Crystals of space group I4/mmm: elastic constant C12, elastic constant C11 and maximum zone-centre phonon frequency without LO shift

The table lists elastic constant C12, elastic constant C11 and maximum zone-centre phonon frequency without LO shift for 17 crystals of space group I4/mmm. I calculated all values with PET-OMAD-S in UPET.

| crystal | C12 (GPa) | C11 (GPa) | max. phonon at Γ, no LO shift (cm⁻¹) |
|---|---|---|---|
| Cs3Rb2I3Br2 | 11.7 | 16.7 | 86 |
| LaCd4 | 67.1 | 48.7 | 170 |
| Ba2CaN2 | 20.2 | 62.9 | 434 |
| In2CuSn2 | 42.0 | 74.4 | 121 |
| SrZn2Ag2 | 28.0 | 87.2 | 193 |
| AgAuSn | 90.9 | 107.6 | 148 |
| CuAgSn | 61.1 | 116.0 | 182 |
| Ca2ZnH6 | 3.5 | 120.9 | 1391 |
| Zr4P4C | 77.7 | 167.7 | 402 |
| Hf2Au | 79.4 | 179.7 | 159 |
| Ti2Cd | 36.4 | 185.6 | 286 |
| CaCo2Ge2 | 71.0 | 185.8 | 305 |
| ZrPt2Si2 | 130.8 | 245.4 | 566 |
| YCo2B2 | 107.3 | 324.3 | 600 |
| Sc4InN5 | 83.1 | 399.6 | 630 |
| Hf2TiC3 | 162.0 | 447.7 | 705 |
| Ta4VC5 | 261.7 | 520.3 | 793 |

A higher elastic constant C11 tends to go with a higher maximum zone-centre phonon frequency without LO shift, though not in every case. Hf2Au and Ba2CaN2 go against this. Hf2Au has the higher elastic constant C11 (179.7 GPa against 62.9 GPa), yet its maximum zone-centre phonon frequency without LO shift is lower: 159 cm⁻¹ against 434 cm⁻¹. Ca2ZnH6 has the highest maximum zone-centre phonon frequency without LO shift in the table, 1391 cm⁻¹. Cs3Rb2I3Br2 has the lowest, 86 cm⁻¹. I split the table: 3 crystals contain calcium, with a mean maximum zone-centre phonon frequency without LO shift of 710 cm⁻¹. The rest have a mean of 360 cm⁻¹.